Table of densities of states near the Fermi level for crystals that contain platinum

For 10 crystals that contain platinum, I ran RPBE calculations in GPAW 26.7.0 and collected the densities of states near the Fermi level in the table below. Before these calculations, the structures had been relaxed with PBE. The mean atomic mass follows from the formula alone and was not computed.

```
crystal,structure,mean atomic mass (u),DOS within 0.2 eV of the Fermi level (states/eV per atom)
Co2PtSi6,Immm,53.50,0.28
Al3CuPt,P3m1,67.91,0.20
CoPtB2,Amm2,68.91,0.45
NiPtIr2Si4,Pm,93.82,0.24
CoCu2Pt,Cmmm,95.28,1.06
Fe2Co3Pt3,P-4m2,109.22,0.79
PtSi,Pnma,111.58,0.24
PtTeS,P3m1,118.25,0.26
Cd2AuPtGe2,R-3m,127.02,0.33
AlPtW6,Pm-3,165.64,0.43
```

Sorting by density of states near the Fermi level does not put the mean atomic mass in any recognizable order. Al3CuPt sits at the low end with a density of states near the Fermi level of 0.20 states/eV per atom, and CoCu2Pt at the high end with 1.06 states/eV per atom. Of these crystals, 4 contain cobalt. Their mean density of states near the Fermi level is 0.65 states/eV per atom, while the others have a mean of 0.28 states/eV per atom.